For 9 crystals of space group P-6m2 we calculated the maximum zone-centre phonon frequency without LO shift, Poisson's ratio and shear modulus with PBE, using GPAW 26.7.0, and the results are collected in the following table.

```
crystal   max. phonon at Γ, no LO shift (cm⁻¹)  Poisson's ratio  shear modulus (GPa)
HfMoN2                                   525.8           0.2398               184.11
BaScGeH                                  738.9           0.2552                26.59
Cs3Br2Cl                                 119.6           0.3008                 4.92
Mg2TeSe                                  329.1           0.3051                23.44
Na3BrCl2                                 232.9           0.3266                 8.65
Tl3Br2Cl                                 131.2           0.3499                 5.48
Ni2SbAs                                  272.0           0.3527                40.15
TaNbPC                                   542.1           0.3819                45.49
CdCu2Sn                                  225.5           0.4118                13.73
```

BaScGeH has the highest maximum zone-centre phonon frequency without LO shift here, 738.9 cm⁻¹, while Cs3Br2Cl has the lowest maximum zone-centre phonon frequency without LO shift, 119.6 cm⁻¹. As a rule of thumb for this table, the maximum zone-centre phonon frequency without LO shift is higher in crystals whose shear modulus is higher. The tendency does not hold everywhere. Compare HfMoN2 and BaScGeH: the shear modulus is 184.11 GPa for HfMoN2 and 26.59 GPa for BaScGeH, while the maximum zone-centre phonon frequency without LO shift is 525.8 cm⁻¹ for HfMoN2 and 738.9 cm⁻¹ for BaScGeH, so the maximum zone-centre phonon frequency without LO shift of HfMoN2 is lower. Among the crystals that contain chlorine, 3 in all, the mean maximum zone-centre phonon frequency without LO shift is 161.2 cm⁻¹, while the remaining crystals average 438.9 cm⁻¹.